## Crystals of space group P4/mmm: volume per atom and density

We ran HISS+SOC calculations in the unnamed plane-wave code for 7 crystals of space group P4/mmm. The table shows the resulting volume per atom and density. The column for mean atomic mass comes from the formula alone.

| crystal | mean atomic mass (u) | volume per atom (Å³) | density (g/cm³) |
|---|---|---|---|
| CaCdF4 | 38.1 | 13.3 | 4.770 |
| NbV3 | 61.4 | 14.2 | 7.176 |
| V3Mo | 62.2 | 13.5 | 7.632 |
| TiMo7 | 89.9 | 15.3 | 9.754 |
| VMo7 | 90.3 | 15.0 | 9.977 |
| V3W | 84.2 | 13.7 | 10.178 |
| TaMo7 | 106.6 | 15.6 | 11.333 |

Where the mean atomic mass is higher, the volume per atom is usually larger too. Compare V3Mo (mean atomic mass 62.2 u, volume per atom 13.5 Å³) with NbV3 (mean atomic mass 61.4 u, volume per atom 14.2 Å³). Here the crystal with the higher mean atomic mass has the smaller volume per atom. Of all entries, TaMo7 has the largest volume per atom, 15.6 Å³. CaCdF4 has the smallest one, 13.3 Å³.